### Results for sheets that contain germanium: band gap and layer spacing

The table below lists band gap and layer spacing for 9 sheets that contain germanium, all calculated with rev-vdW-DF2 in CP2K 2026.2.

```
crystal                         form  band gap (eV)  layer spacing (Å)
GeS                         2 layers            1.5              5.292
GeSnS4                      3 layers            0.9              5.442
Ge2SeS                      4 layers            0.9              5.452
GeSe                        4 layers            0.9              5.578
GeSb2Te2Se2                 2 layers            0.0             13.630
ScGeBiTe4                   2 layers            0.0             13.965
GeSb2Te4                    2 layers            0.0             14.112
GeSb2Se4     turned 180°, Se over Se            0.0             14.204
GeBi2Te4                    2 layers            0.0             14.253
```

In most cases a larger layer spacing goes along with a smaller band gap. Of all the crystals listed, GeBi2Te4 has the largest layer spacing (14.253 Å) and GeS the smallest (5.292 Å).